The table lists the mean nearest-neighbour distance and surface energy of 8 films that contain gold, calculated with MACE-MPA-0 in MACE 0.3.16.

\begin{tabular}{lrrrr}
\hline
crystal & crystal structure & film & mean nearest-neighbour distance (Å) & surface energy (J/m²) \\
\hline
InNiAuSn(11-20) & P3m1 & 4.2 Å & 2.569 & 0.71 \\
Li2AuP(0001) & P6\_3/mmc & 3.9 Å & 2.504 & 0.48 \\
Ca3Au(100) & Pnma & 11.7 Å & 3.029 & 0.53 \\
AlAu2(001) & I4/mmm & 8.8 Å & 2.752 & 1.03 \\
Ni2AuSn(001) & Cmcm & 8.6 Å & 2.624 & 1.00 \\
In2Ni2Au(11-20) & P3m1 & 8.6 Å & 2.606 & 0.92 \\
AuSbTe2(11-20) & R3m & 4.1 Å & 2.703 & 0.26 \\
AgAu(110) & P4/mmm & 10.3 Å & 2.914 & 0.83 \\
\hline
\end{tabular}

We find no clear link between the mean nearest-neighbour distance and the surface energy in this set. Of all entries, AlAu2(001) reaches the highest surface energy (1.03 J/m²), while AuSbTe2(11-20) shows the lowest (0.26 J/m²). Among the 3 crystals that contain nickel, the mean surface energy is 0.88 J/m², against 0.63 J/m² for all other entries.